We calculated the elastic constant C12 and volume per atom of 6 crystals that contain silver with EAM, using LAMMPS, and the results are collected in the table.

```
crystal	structure	C12 (GPa)	volume per atom (Å³)
Co4Ag3Pd	R-3m	128	13.993
Co5Ag6Au	P3m1	125	14.723
NiAg2Au4Pt	P4/mmm	68	16.079
Ti7Al4Ag3	P4mm	49	17.534
NiAg9	P-6m2	95	16.685
TiAg3	P4/mmm	60	17.392
```

The elastic constant C12 and the volume per atom tend to run against each other. Where the elastic constant C12 is higher, the volume per atom is mostly smaller. The tendency does not always hold. For NiAg9 the elastic constant C12 is 95 GPa, for NiAg2Au4Pt it is 68 GPa. The volume per atom of NiAg9 is 16.685 Å³, which is larger than the 16.079 Å³ of NiAg2Au4Pt.